Calculated maximum zone-centre phonon frequency without LO shift and bulk modulus for crystals that contain oxygen

The table below lists the maximum zone-centre phonon frequency without LO shift and bulk modulus of 11 crystals that contain oxygen, which I calculated with MACE-MPA-0 in MACE. Unlike the other columns, the mean atomic mass came from the formula alone.

```
crystal       structure  max. phonon at Γ, no LO shift (cm⁻¹)  bulk modulus (GPa)  mean atomic mass (u)
LuScAl2O6        P2_1/c                                   798                 146                    37
Na2LiSbO4         P-6m2                                   790                  61                    30
ZnCdSi2O6            R3                                   749                 105                    33
HfTiZn2O6          C2/m                                   730                 136                    45
NbMnO4             Cmmm                                   721                 157                    35
Mg2Al2GaInO8         Pm                                   661                 163                    30
YGaO3              Pnma                                   637                 178                    41
IrRuO4          P-42_1m                                   626                 247                    60
Ca4ZnO5          I4/mmm                                   589                 111                    31
Ca2LiGaO4        P4/mmm                                   560                  99                    28
CoHgPt2O4          P2/m                                   546                 124                    89
```

The lowest maximum zone-centre phonon frequency without LO shift belonged to CoHgPt2O4 (546 cm⁻¹) and the highest maximum zone-centre phonon frequency without LO shift to LuScAl2O6 (798 cm⁻¹). The maximum zone-centre phonon frequency without LO shift did not follow the mean atomic mass in any clear way here.

Some of these crystals exist only on paper, and calculations like these did not tell whether all of them can be made.